Calculated substitution energy and density of states near the Fermi level of oxygen-doped crystals

The table below lists substitution energy and density of states near the Fermi level for 21 oxygen-doped crystals, all calculated with r2SCAN in VASP.

| crystal | crystal structure | defect | substitution energy (eV) | DOS within 0.4 eV of the Fermi level (states/eV per atom) |
|---|---|---|---|---|
| Ta2NbN3 | Amm2 | O-doped, cell of 30 atoms | -0.7 | 0.091 |
| WC | WC type | O-doped, cell of 36 atoms | -1.8 | 0.098 |
| Hf4BC3 | Pm-3m | O-doped, cell of 32 atoms | -5.9 | 0.176 |
| ZrHf3C2N2 | I4/mmm | O-doped, cell of 32 atoms | -1.5 | 0.212 |
| Hf2CN | R-3m | O-doped, cell of 28 atoms | -1.5 | 0.217 |
| Hf2Ta3NbC6 | Pm | O-doped, cell of 24 atoms | -3.2 | 0.237 |
| Hf3CN2 | P-3m1 | O-doped, cell of 24 atoms | -1.1 | 0.255 |
| ZrH2 | I4/mmm | O-doped, cell of 48 atoms | -4.0 | 0.264 |
| Th3B2C3 | P2/m | O-doped, cell of 32 atoms | -1.8 | 0.292 |
| WB2 | P6_3/mmc | O-doped, cell of 48 atoms | 4.2 | 0.294 |
| Ta2C | CdI2 type | O-doped, cell of 27 atoms | -1.2 | 0.318 |
| TiMoN2 | P-3m1 | O-doped, cell of 36 atoms | -1.9 | 0.331 |
| Ta2WMoP4 | Amm2 | O-doped, cell of 24 atoms | -0.2 | 0.366 |
| TaWC | P3m1 | O-doped, cell of 27 atoms | -0.1 | 0.381 |
| ZrHfTiN3 | Imm2 | O-doped, cell of 30 atoms | -1.6 | 0.382 |
| Hf5N4 | R-3m | O-doped, cell of 36 atoms | -0.9 | 0.398 |
| ZrHfN | Pmn2_1 | O-doped, cell of 24 atoms | -1.7 | 0.408 |
| Y3SnC | Pm-3m | O-doped, cell of 35 atoms | -4.1 | 0.476 |
| Hf2SiC | Imm2 | O-doped, cell of 32 atoms | -3.4 | 0.548 |
| V3GeN | Cmcm | O-doped, cell of 30 atoms | -0.8 | 0.708 |
| VRuN | I-4m2 | O-doped, cell of 30 atoms | -1.6 | 0.731 |

In this set, the substitution energy does not follow the density of states near the Fermi level in any recognizable way. The 4 crystals that contain tungsten have a mean substitution energy of 0.5 eV. The others average -2.2 eV.

Each defect is neutral, and its energy assumes that atoms are exchanged with the pure elements.